## Calculated density of states near the Fermi level and Fermi velocity across crystals that contain molybdenum

This table covers 12 crystals that contain molybdenum. Its columns show the density of states near the Fermi level and Fermi velocity. Each value is the result of a calculation with LDA, done in SIESTA.

| crystal | structure | DOS within 0.2 eV of the Fermi level (states/eV per atom) | mean Fermi velocity (×10⁵ m/s) |
|---|---|---|---|
| ZrMoN2 | P-3m1 | 0.321 | 3.655 |
| TaMo3 | Cmmm | 0.464 | 7.344 |
| W3Mo | Cu3Au type | 1.151 | 4.314 |
| WMo2 | I4/mmm | 0.564 | 7.090 |
| CoMo2 | fluorite | 1.233 | 3.426 |
| TaMoC2 | P-6m2 | 0.493 | 3.748 |
| MoBC | P-6m2 | 0.455 | 5.949 |
| TaWMo | Fmm2 | 0.463 | 8.254 |
| TaMoN2 | P-3m1 | 0.379 | 6.368 |
| IrMo | WC type | 0.754 | 5.907 |
| WMo3 | P2/m | 0.571 | 7.256 |
| VMoN2 | P-3m1 | 0.453 | 5.104 |

Knowing the Fermi velocity of a crystal in this table tells you little about its density of states near the Fermi level. CoMo2 has the highest density of states near the Fermi level in the table, at 1.233 states/eV per atom. ZrMoN2 has the lowest, at 0.321 states/eV per atom. On average, the density of states near the Fermi level is 0.384 states/eV per atom for the 3 crystals that contain nitrogen, and 0.683 states/eV per atom for the others.